# Band gaps across crystals of space group P4/mmm that contain chlorine

I calculated the band gaps for 6 crystals of space group P4/mmm that contain chlorine with TPSS, using VASP, and put the results in the table below. Structural relaxation was done separately, with r2SCAN, before any of these values were calculated. Mean atomic mass is just worked out from the formula, so it isn't a computed result like the other columns.

```
crystal	mean atomic mass (u)	band gap (eV)
K2PdCl4	46.6	1.6
Rb2AlTlCl6	61.5	0.0
Rb2ScTlCl6	63.3	0.0
Rb2GaTlCl6	65.8	0.0
Rb2LuTlCl6	76.3	0.6
Cs2CdPbCl6	79.8	1.4
```

The band gap and the mean atomic mass don't appear to be related in any obvious way here.